# Computed lattice parameter b and maximum zone-centre phonon frequency without LO shift of crystals of space group Imma that contain oxygen

The table below lists the lattice parameter b and maximum zone-centre phonon frequency without LO shift of 13 crystals of space group Imma that contain oxygen. All values were calculated with MACE-MPA-0 in MACE 0.3.16.

\begin{tabular}{lrr}
\hline
crystal & b (Å) & max. phonon at Γ, no LO shift (cm⁻¹) \\
\hline
MgZnGeO4 & 5.9984 & 626.8 \\
MgCoGeO4 & 6.0193 & 643.6 \\
MgAlInO4 & 6.1833 & 637.3 \\
MnCdGeO4 & 6.2863 & 577.0 \\
Mg2NbO4 & 6.3121 & 628.1 \\
GaInCuO4 & 6.3151 & 524.6 \\
Mg2ZrO4 & 6.3524 & 629.5 \\
AlInCdO4 & 6.4181 & 628.0 \\
MgSi2O4 & 7.0537 & 754.7 \\
AlInO3 & 7.6212 & 677.4 \\
CaCeZr2O7 & 7.6384 & 742.0 \\
Y2BiSbO7 & 7.6605 & 798.4 \\
TiSnO3 & 7.7914 & 726.2 \\
\hline
\end{tabular}

Broadly, the maximum zone-centre phonon frequency without LO shift follows the lattice parameter b: a larger lattice parameter b mostly goes with a higher maximum zone-centre phonon frequency without LO shift. Compare GaInCuO4 with MgCoGeO4: the lattice parameter b of GaInCuO4 is larger (6.3151 Å against 6.0193 Å), while its maximum zone-centre phonon frequency without LO shift is lower (524.6 cm⁻¹ against 643.6 cm⁻¹). This runs against the tendency. Another case that does not follow the tendency involves AlInCdO4 and MgAlInO4. With 6.4181 Å, the lattice parameter b of AlInCdO4 is larger than the 6.1833 Å of MgAlInO4, while the maximum zone-centre phonon frequency without LO shift of AlInCdO4 is lower, 628.0 cm⁻¹ against 637.3 cm⁻¹. The maximum zone-centre phonon frequency without LO shift ranges from 524.6 cm⁻¹ for GaInCuO4 to 798.4 cm⁻¹ for Y2BiSbO7.